We have now calculated the gap between filled and empty levels and maximum atomic spin moment for 18 point defects in crystals that contain oxygen, using PBE0 in the unnamed code, and the results are collected in the table. Before these calculations, we relaxed all structures with r2SCAN.

```
crystal          crystal structure                                             defect  gap between filled and empty levels (eV)  max. spin moment of an atom (μB)
Li4Nb3Mn3Te2O16                 Cm  Mn-on-Li antisite (site 4 of 4), cell of 28 atoms                                       1.7                             4.156
MgZn5O6                         Cm                                           6.67% Fe                                       1.2                             3.280
Al2CoO4                     spinel                        O vacancy, cell of 55 atoms                                       3.8                             2.536
BiVO4                       I4_1/a         close pair of Cl dopants, cell of 24 atoms                                       3.0                             1.414
GaCuW2O8                        P2                                            3.12% N                                       1.4                             0.740
NaLaZr2O6                     Imm2                Na-on-La antisite, cell of 40 atoms                                       1.5                             0.671
Lu4S5O                          C2                                             20% As                                       1.6                             0.404
ZnAlGaO4                      Imma                         Au-doped, cell of 28 atoms                                       0.0                             0.400
Y2Si2O7                     P2_1/m                         Ba-doped, cell of 44 atoms                                       2.3                             0.400
BaO2                          Pnma                          F-doped, cell of 24 atoms                                       2.0                             0.337
NaTi2BiO6                       R3  Na-on-Ti antisite (6-fold site), cell of 30 atoms                                       1.5                             0.332
ScSbO4                         I-4                         Cd-doped, cell of 48 atoms                                       1.5                             0.193
Lu3GaO6                        R-3                         Pb-doped, cell of 40 atoms                                       1.8                             0.175
LaYAl2O6                       R32                         Pb-doped, cell of 40 atoms                                       2.0                             0.161
ScAlO3                         R3c                                             25% Pb                                       1.8                             0.158
ThGeO4                    I4_1/amd                         La-doped, cell of 36 atoms                                       0.0                             0.132
B3BiO6                          C2                         Sn-doped, cell of 40 atoms                                       2.7                             0.086
Li6BrClO2                   P4/mmm                         Mg-doped, cell of 30 atoms                                       1.8                             0.044
```

- The maximum atomic spin moment barely separates Lu4S5O with 20% As from Au-doped ZnAlGaO4, at 0.404 μB and 0.400 μB, while the gap between filled and empty levels does, at 1.6 eV and 0.0 eV.
- We see no clear relation between the maximum atomic spin moment and the gap between filled and empty levels in this table.
- Averaged over the 3 crystals that contain gallium, the gap between filled and empty levels is 1.1 eV. The other crystals average 1.9 eV.